### Calculated band gaps, crystals that contain zinc

For 18 crystals that contain zinc I ran HSE06 calculations in VASP. The table gives the resulting band gaps. The structures were relaxed beforehand with PBE. The mean atomic mass is not computed. I derived it from the formula.

| crystal | structure | band gap (eV) | mean atomic mass (u) |
|---|---|---|---|
| ZnBi2O6 | Pmn2_1 | 0.652 | 64.37 |
| ZnTe | rock salt | 0.000 | 96.49 |
| MgZnF4 | P-42_1m | 7.102 | 27.61 |
| ZnCdO2 | Pmc2_1 | 1.532 | 52.45 |
| ZrZnO3 | R3c | 5.342 | 40.92 |
| ZnAg2SnO4 | C2/m | 1.513 | 57.98 |
| ZnCd3S4 | P-43m | 2.290 | 66.36 |
| Zn3CdSe2S2 | Cmm2 | 2.264 | 66.33 |
| Ba2ZnSeO6 | Fm-3m | 0.773 | 51.50 |
| Zn2Cd2GeSnO8 | Pmm2 | 2.082 | 48.21 |
| ZnCd3Sn2Se5S | P3m1 | 1.055 | 88.91 |
| Li4Zn4As3P | P-43m | 1.631 | 45.42 |
| Mg2ZnS3 | P-3m1 | 2.622 | 35.03 |
| ZnCdHg3Te4Se | Cm | 0.369 | 136.89 |
| Zn3TeSeS | P3m1 | 1.297 | 72.46 |
| ZnAl2P2I2 | P1 | 1.577 | 62.16 |
| Mg3ZnO4 | C2/c | 4.839 | 25.29 |
| Mg5ZnO6 | P2/m | 5.181 | 23.57 |

MgZnF4 has the largest band gap in the table, 7.102 eV. ZnTe has the smallest, 0.000 eV. The mean atomic mass and the band gap tend to move in opposite directions here. One exception: ZnCd3S4 has a higher mean atomic mass than Ba2ZnSeO6, 66.36 u against 51.50 u, but its band gap is larger, 2.290 eV against 0.773 eV. The 4 crystals that contain magnesium have a mean band gap of 4.936 eV. The others average 1.598 eV.